# Table of density, basal-plane Drude plasma energy, c-axis product of resistivity and mean free path and elastic constant C33 for a set of crystals of four elements

The table below lists the density, basal-plane Drude plasma energy, c-axis product of resistivity and mean free path and elastic constant C33 of 6 crystals of four elements, as calculated with PBEsol in the unnamed plane-wave code.

```
crystal            density (g/cm³)  basal-plane Drude plasma energy (eV)  c-axis product of resistivity and mean free path (×10⁻¹⁶ Ω m²)  C33 (GPa)
HfMoPC (P3m1)                9.818                                   3.8                                                            99.3        514
ZrHfTiN3 (P3m1)              9.165                                   7.0                                                             8.7        456
ZrHfTiN3 (I4mm)              9.077                                   8.0                                                            16.6        548
TiNbAlW (P4mm)               9.047                                   3.1                                                            28.0        230
SrZnCuGe2 (I-4m2)            6.432                                   5.0                                                            22.0        134
NbAlCO (P3m1)                4.943                                   2.5                                                            27.0        214
```

Of the crystals in the table, HfMoPC has the highest density, at 9.818 g/cm³, and NbAlCO the lowest, at 4.943 g/cm³. Crystals with a higher elastic constant C33 tend to have a higher density as well, although the relation is not strict. This does not hold for ZrHfTiN3 (I4mm) and HfMoPC. The elastic constant C33 is 548 GPa for ZrHfTiN3 (I4mm) and 514 GPa for HfMoPC, while the density is 9.077 g/cm³ and 9.818 g/cm³, so the density of ZrHfTiN3 (I4mm) is lower. For the 3 entries that contain hafnium, the mean density amounts to 9.353 g/cm³, as against 6.807 g/cm³ for the remainder.

Whether every one of these crystals can be prepared is not shown by calculations of this kind, and some exist only on paper.